Table of films that contain antimony with computed electron affinity, minimum direct gap, ionisation energy and surface energy

For 15 films that contain antimony, we calculated electron affinity, minimum direct gap, ionisation energy and surface energy with r2SCAN as implemented in VASP, and the results are collected below.

```
crystal              crystal structure    film  electron affinity (eV)  minimum direct gap (eV)  ionisation energy (eV)  surface energy (J/m²)
PbSbAsO6(11-20)                   P312  10.4 Å                     4.4                      3.1                   7.443                   0.93
Sr2GaSbO6(100)                    I4/m   5.5 Å                     3.0                      2.6                   5.440                   1.17
NaSbO3(11-20)                      R-3   8.0 Å                     4.7                      2.5                   7.206                   1.28
Al4SbAsP2(11-20)                   R3m   4.1 Å                     3.6                      2.3                   5.878                   0.63
InCdSbS(11-20)                     R3m   4.4 Å                     3.3                      2.3                   5.555                   0.30
In2SbP(11-20)                     P3m1   4.4 Å                     3.6                      1.9                   5.458                   0.37
Ga2In3Sb2As3(11-20)                R3m   4.3 Å                     3.6                      1.8                   5.239                   0.40
Al4SbAs2P(11-20)                  P3m1   8.2 Å                     3.8                      1.6                   5.406                   0.65
Al2SbAs(11-20)                     R3m   8.4 Å                     4.1                      1.6                   5.324                   0.66
AlGa4Sb5(100)                     Imm2   4.4 Å                     3.8                      1.5                   5.095                   0.48
In3SbAsP(100)                     Imm2   4.4 Å                     3.7                      1.3                   4.959                   0.45
In6SbAs2P3(10-10)                 P31m  13.0 Å                     4.0                      1.2                   5.154                   0.52
GaIn2SbAs2(100)                   Imm2   6.5 Å                     4.5                      1.0                   5.096                   0.59
GaSb(10-10)                   wurtzite   7.6 Å                     4.0                      0.9                   4.745                   0.47
Al4InSb4P(100)                     I-4  14.4 Å                     4.5                      0.7                   5.134                   1.02
```

If you compare crystals two at a time, the one with the higher ionisation energy mostly also has the larger minimum direct gap. The tendency does not hold for Al4InSb4P(100) compared with In3SbAsP(100). Although the ionisation energy of Al4InSb4P(100) is higher, at 5.134 eV against 4.959 eV, its minimum direct gap of 0.7 eV is smaller than the 1.3 eV of In3SbAsP(100). The highest ionisation energy in the table belongs to PbSbAsO6(11-20) (7.443 eV), the lowest to GaSb(10-10) (4.745 eV).